Mean nearest-neighbour distance and band gap of crystals of space group Fm-3m

Below are the mean nearest-neighbour distance and band gap of 11 crystals of space group Fm-3m, all computed with PBE using Quantum ESPRESSO 7.5.

```
crystal     mean nearest-neighbour distance (Å)  band gap (eV)
K2TeCl6                                   2.813          2.551
Cs2YAuCl6                                 2.895          2.013
Ba2YBiO6                                  2.320          1.956
Sr2VGaO6                                  2.071          1.473
Cs2TeI6                                   3.263          1.390
Cs2InBiBr6                                3.179          0.891
NiMo3                                     2.669          0.000
Ta3Au                                     2.856          0.000
YAg2AuCl6                                 2.837          0.000
YB12                                      1.801          0.000
Ba2ScNbSe6                                2.789          0.000
```

Across these crystals, band gap and mean nearest-neighbour distance do not follow each other in any clear way. Of all entries, Cs2TeI6 has the largest mean nearest-neighbour distance (3.263 Å) and YB12 the smallest mean nearest-neighbour distance (1.801 Å). Band gaps from PBE are usually smaller than measured ones.